Reading a table of crystals with the fcc structure: density and volume per atom

We begin with a table of 11 crystals with the fcc structure, giving the density and volume per atom of each as calculated with PBEsol+D3 in the program GPAW 26.7.0.

```json
[
  {"crystal": "Pb", "density (g/cm³)": 11.88, "volume per atom (Å³)": 28.97},
  {"crystal": "Zn", "density (g/cm³)": 8.07, "volume per atom (Å³)": 13.46},
  {"crystal": "Ir", "density (g/cm³)": 23.30, "volume per atom (Å³)": 13.70},
  {"crystal": "Ti", "density (g/cm³)": 5.00, "volume per atom (Å³)": 15.91},
  {"crystal": "Cu", "density (g/cm³)": 9.63, "volume per atom (Å³)": 10.96},
  {"crystal": "Pt", "density (g/cm³)": 22.16, "volume per atom (Å³)": 14.62},
  {"crystal": "Pd", "density (g/cm³)": 12.52, "volume per atom (Å³)": 14.12},
  {"crystal": "Al", "density (g/cm³)": 2.82, "volume per atom (Å³)": 15.90},
  {"crystal": "Rh", "density (g/cm³)": 12.86, "volume per atom (Å³)": 13.29},
  {"crystal": "Hf", "density (g/cm³)": 14.11, "volume per atom (Å³)": 21.00},
  {"crystal": "Ni", "density (g/cm³)": 9.52, "volume per atom (Å³)": 10.24}
]
```

Knowing the density of a crystal in this table tells us little about its volume per atom. Density is the mean atomic mass divided by the volume per atom. With the mass in u and the volume in Å³, multiplying the quotient by 1.6605 gives the density in g/cm³.